### Films that contain titanium: surface energy and minimum direct gap

The table below gives surface energy and minimum direct gap for 8 films that contain titanium, calculated with PBEsol using CP2K 2026.2.

| crystal | crystal structure | film | surface energy (J/m²) | minimum direct gap (eV) |
|---|---|---|---|---|
| HfTiO4(100) | C2/m | 5.0 Å | 1.234 | 2.84 |
| KLaTiO4(100) | P4/nmm | 7.6 Å | 0.883 | 2.99 |
| TiGe2O6(001) | C2/c | 5.2 Å | 1.130 | 2.83 |
| Hf3TiO8(010) | Immm | 10.0 Å | 1.206 | 2.30 |
| TiSnS4(110) | Imma | 10.2 Å | 0.345 | 0.72 |
| ZrTiO4(100) | I-4m2 | 7.8 Å | 0.695 | 3.28 |
| TiO2(001) | C2/m | 6.3 Å | 0.572 | 2.77 |
| BaSrZrTiO6(100) | I-4 | 5.7 Å | 1.009 | 3.66 |

The surface energy ranges from 0.345 J/m² for TiSnS4(110) to 1.234 J/m² for HfTiO4(100). Sorting by minimum direct gap does not put the crystals in any recognisable order of surface energy.